**Results for crystals that contain selenium: densities of states near the Fermi level**

The following table holds calculated values of the densities of states near the Fermi level for 14 crystals that contain selenium. The calculations were done with r2SCAN in GPAW. All structures used here had first been relaxed with rev-vdW-DF2. The mean atomic mass is listed for reference. It follows from the formula and is not a result of the calculations.

<table>
<tr><th>crystal</th><th>DOS within 0.2 eV of the Fermi level (states/eV per atom)</th><th>mean atomic mass (u)</th></tr>
<tr><td>Co2SeS (P4mm)</td><td>0.85</td><td>57</td></tr>
<tr><td>Cu2SnPbSe5 (P3m1)</td><td>0.62</td><td>94</td></tr>
<tr><td>Pb3SeC (P3m1)</td><td>0.37</td><td>143</td></tr>
<tr><td>PtTeSe (P-3m1)</td><td>0.32</td><td>134</td></tr>
<tr><td>Hg2SeS (Amm2)</td><td>0.32</td><td>128</td></tr>
<tr><td>TiSn2Se6 (R-3)</td><td>0.30</td><td>84</td></tr>
<tr><td>HfWSeS3 (P3m1)</td><td>0.25</td><td>90</td></tr>
<tr><td>AlAuTeSe (P4/nmm)</td><td>0.20</td><td>108</td></tr>
<tr><td>Cd3SnTe2Se2 (P4mm)</td><td>0.17</td><td>109</td></tr>
<tr><td>Cd3SnTeSe3 (Pmmm)</td><td>0.15</td><td>103</td></tr>
<tr><td>Cd4TeSe3 (P4/mmm)</td><td>0.14</td><td>102</td></tr>
<tr><td>GeSe (zinc blende)</td><td>0.14</td><td>76</td></tr>
<tr><td>HfWSe2S2 (P3m1)</td><td>0.13</td><td>97</td></tr>
<tr><td>GeSe (NiAs type)</td><td>0.13</td><td>76</td></tr>
</table>

In this table, the mean atomic mass does not follow the density of states near the Fermi level in any clear way.